Calculated volume per atom and band gap of 17 crystals that contain rubidium are given below. Method: PBEsol. Program: GPAW.

```
crystal                    volume per atom (Å³)  band gap (eV)
RbKGa2H8 (Cmmm)                            12.1           0.00
RbHgH3 (cubic perovskite)                  14.0           0.00
RbKGeF6 (P3m1)                             15.1           5.97
Rb2KGaF6 (Fm-3m)                           17.1           5.96
CsRbMnH6 (F-43m)                           17.8           2.36
RbBiF4 (R-3m)                              18.1           4.60
Rb2CuAuO4 (Amm2)                           20.6           0.59
RbPt2S3 (R-3m)                             24.0           1.22
RbZr2PCl6 (P4/mmm)                         24.7           0.00
CsRbLiInCl6 (F-43m)                        26.2           2.90
RbAu3IBrCl2 (P4/mmm)                       26.9           0.00
RbAg3IBrCl2 (P4/mmm)                       27.0           0.39
CsRbSnCl6 (F-43m)                          29.5           2.52
Rb4TiPtBr12 (P-3m1)                        32.1           1.25
Rb2Pb3Bi (R-3m)                            35.5           0.00
CsRbTlBiCl6 (F-43m)                        35.8           1.64
RbK3Se2 (P6/mmm)                           39.6           0.00
```

No clear connection between volume per atom and band gap is apparent here. Crystals that contain fluorine (3 of them) average 5.51 eV in band gap. The remaining crystals average 0.92 eV.

As is usual for PBEsol, the band gaps here are likely smaller than measured ones.